Computed density of states near the Fermi level, distance to the site's neighbours and change in volume per atom of point defects in crystals that contain tellurium

We run VASP with r2SCAN+D3(BJ) on 10 point defects in crystals that contain tellurium and report their calculated density of states near the Fermi level, distance to the site's neighbours and change in volume per atom in the table.

```
crystal      crystal structure                      defect  DOS within 0.4 eV of the Fermi level (states/eV per atom)  mean distance to neighbours (Å)  change in volume (%)
ZrHf2Te2Se4               P3m1   I-doped, cell of 36 atoms                                                      0.272                            2.970                   1.3
HfTe2                CdI2 type                      25% Lu                                                      0.227                            2.961                   1.3
MoTeS                       Pm                    12.5% Bi                                                      0.372                            2.854                  -0.3
HfSiTe                  P4/nmm                      25% Zr                                                      0.212                            2.853                   0.1
ZrHfTeSe3                 P3m1  As-doped, cell of 24 atoms                                                      0.186                            2.652                  -2.0
Pt5Te2Se8                 P3m1  Sb-doped, cell of 45 atoms                                                      0.274                            2.641                  -0.5
W3MoTe4Se4                  Pm                    12.5% Br                                                      0.255                            2.596                  -1.0
MoTeSe                  Pmn2_1                    12.5% As                                                      0.301                            2.536                  -2.6
Zr2Hf3Te5S5               P3m1                      25% Sc                                                      0.193                            2.490                  -0.4
TaNbTe2SeS                P3m1   N-doped, cell of 36 atoms                                                      0.674                            2.030                  -0.7
```

The density of states near the Fermi level ranges from 0.186 states/eV per atom for As-doped ZrHfTeSe3 to 0.674 states/eV per atom for N-doped TaNbTe2SeS. Sorting by the distance to the site's neighbours leaves the density of states near the Fermi level without any clear pattern. The mean density of states near the Fermi level reaches 0.413 states/eV per atom among the 3 crystals that contain sulfur and 0.247 states/eV per atom among the rest.